**Calculated maximum shift of a host atom, gap between filled and empty levels and maximum atomic spin moment of point defects in crystals that contain oxygen**

Using VASP and PBEsol, we obtained the maximum shift of a host atom, gap between filled and empty levels and maximum atomic spin moment of 13 point defects in crystals that contain oxygen, listed in the table that follows.

| crystal | crystal structure | defect | max. shift of a host atom (Å) | gap between filled and empty levels (eV) | max. spin moment of an atom (μB) |
|---|---|---|---|---|---|
| K2MoO4 | spinel | Mo vacancy, cell of 27 atoms | 0.49 | 2.191 | 1.2 |
| CrBO3 | R-3c | O interstitial, cell of 41 atoms | 0.74 | 1.252 | 2.8 |
| NaAl3H6Se2O14 | R-3m | H vacancy, cell of 25 atoms | 0.21 | 0.551 | 0.6 |
| BiFeO3 | R3c | Fe-on-Bi antisite, cell of 30 atoms | 0.41 | 0.485 | 3.8 |
| WO3 | P4/mmm | W interstitial, −0.5% biaxial strain in the (001) plane, cell of 33 atoms | 0.58 | 0.000 | 1.8 |
| Sn2SO3 | R-3m | Sn vacancy (6-fold site), cell of 23 atoms | 0.40 | 0.000 | 0.6 |
| AlInCdO4 | Imma | Al vacancy, cell of 27 atoms | 0.38 | 0.000 | 0.4 |
| ZrHf3O8 | P2/m | Hf vacancy (site 1 of 2), cell of 23 atoms | 0.51 | 0.000 | 0.6 |
| MgAlInO4 | R3m | Al vacancy, cell of 27 atoms | 0.39 | 0.000 | 0.5 |
| Mg4ZnO5 | R-3m | Mg vacancy (site 1 of 2), cell of 39 atoms | 0.16 | 0.000 | 0.2 |
| MnNiO3 | R-3 | Mn vacancy, cell of 39 atoms | 0.23 | 0.000 | 2.4 |
| Fe3PO7 | R3m | O vacancy (3-fold site), cell of 32 atoms | 0.75 | 0.000 | 4.0 |
| Na2WO4 | spinel | Na vacancy, cell of 27 atoms | 0.13 | 0.000 | 0.1 |

Looking at the maximum shift of a host atom, the largest value belongs to the O vacancy in Fe3PO7 (0.75 Å) and the smallest to the Na vacancy in Na2WO4 (0.13 Å). The maximum atomic spin moment and the maximum shift of a host atom largely go together in this set: a larger maximum atomic spin moment usually comes with a larger maximum shift of a host atom. One departure concerns the Mn vacancy in MnNiO3 and the Hf vacancy in ZrHf3O8. With 2.4 μB, the Mn vacancy in MnNiO3 has a larger maximum atomic spin moment than the Hf vacancy in ZrHf3O8 with 0.6 μB, but its maximum shift of a host atom is smaller: 0.23 Å compared with 0.51 Å.